The table lists 11 crystals that contain tantalum with their maximum zone-centre phonon frequency without LO shift, shear modulus, density and elastic constant C33. We calculated these values with SevenNet-0, using SevenNet.

```
crystal      structure  max. phonon at Γ, no LO shift (cm⁻¹)  shear modulus (GPa)  density (g/cm³)  C33 (GPa)
Ta2NbN3            P-6                                 603.2                 77.6             11.8      543.1
TiTaVN3            P-6                                 573.7                 67.9              8.3      510.0
TaNb5N6          P-6m2                                 556.6                 87.5              9.3      476.8
Ta4CN             P31m                                 584.1                 75.9             15.0      372.0
ErTaC2            R-3m                                 663.2                100.3             11.8      346.5
ZrTaSe2          P-6m2                                 244.0                 28.5              7.9      335.2
HfTaVC2            R3m                                 670.6                 69.0             11.3      316.8
TaNbW2          P4/mmm                                 172.6                 44.5             15.6      307.6
Ca2TaAlO6       P4/mmm                                 784.5                 98.3              5.4      282.9
TiTaSiC            R3m                                 596.1                 70.7              8.3      278.5
Ta3Co3SiGe2        P-6                                 335.6                 41.9             11.8      234.8
```

At 784.5 cm⁻¹, Ca2TaAlO6 shows the highest maximum zone-centre phonon frequency without LO shift of the set. TaNbW2 shows the lowest, with 172.6 cm⁻¹. Crystals with a higher shear modulus tend to have a higher maximum zone-centre phonon frequency without LO shift. The trend is not strict. TaNb5N6 and HfTaVC2 form an exception. TaNb5N6 leads in shear modulus, with 87.5 GPa against 69.0 GPa. Its maximum zone-centre phonon frequency without LO shift is lower nonetheless, with 556.6 cm⁻¹ against 670.6 cm⁻¹.